### Computed formation energy, minimum direct gap and volume per atom of selected crystals that contain lithium

Unnamed-code calculations at the r2SCAN level gave the formation energy, minimum direct gap and volume per atom of 11 crystals that contain lithium shown in the table. Values of the mean atomic mass follow from the composition and were not obtained from the calculations.

| crystal | formation energy (eV/atom) | minimum direct gap (eV) | mean atomic mass (u) | volume per atom (Å³) |
|---|---|---|---|---|
| BaLiF3 (cubic perovskite) | -3.7972 | 7.40 | 40 | 12.626 |
| Li4GeCO6 (C2) | -1.9942 | 5.15 | 17 | 9.763 |
| LiScO2 (P4_12_12) | -3.0758 | 4.87 | 21 | 12.853 |
| Cs2LiLaBr6 (Fm-3m) | -2.2256 | 4.38 | 89 | 36.267 |
| Na3LiNb4O12 (C2) | -2.6992 | 4.33 | 32 | 13.484 |
| LiTaO3 (Pnma) | -2.8385 | 3.20 | 47 | 10.143 |
| NaLiGa2Se4 (C222_1) | -0.9885 | 2.43 | 61 | 25.852 |
| Ba2LiReO6 (Fm-3m) | -2.5925 | 2.35 | 56 | 13.398 |
| LiYTe2 (R3m) | -1.2554 | 2.35 | 88 | 37.348 |
| Li2AuCl3 (P-3m1) | -1.3158 | 2.30 | 53 | 18.433 |
| LiCuB2C2 (P-3m1) | -0.1180 | 1.25 | 19 | 7.825 |

Of all crystals in the table, LiYTe2 has the largest volume per atom, at 37.348 Å³. LiCuB2C2 has the smallest, at 7.825 Å³. A higher mean atomic mass usually goes together with a larger volume per atom in this table. One exception is LiTaO3. Its mean atomic mass is higher than that of LiScO2 (47 u against 21 u), but its volume per atom, 10.143 Å³, is smaller than that of LiScO2, 12.853 Å³. For the 5 crystals that contain oxygen, the mean volume per atom is 11.928 Å³. The rest have a mean of 23.058 Å³.

Calculations of this kind do not show whether all of these crystals can be made. Some of them exist only on paper.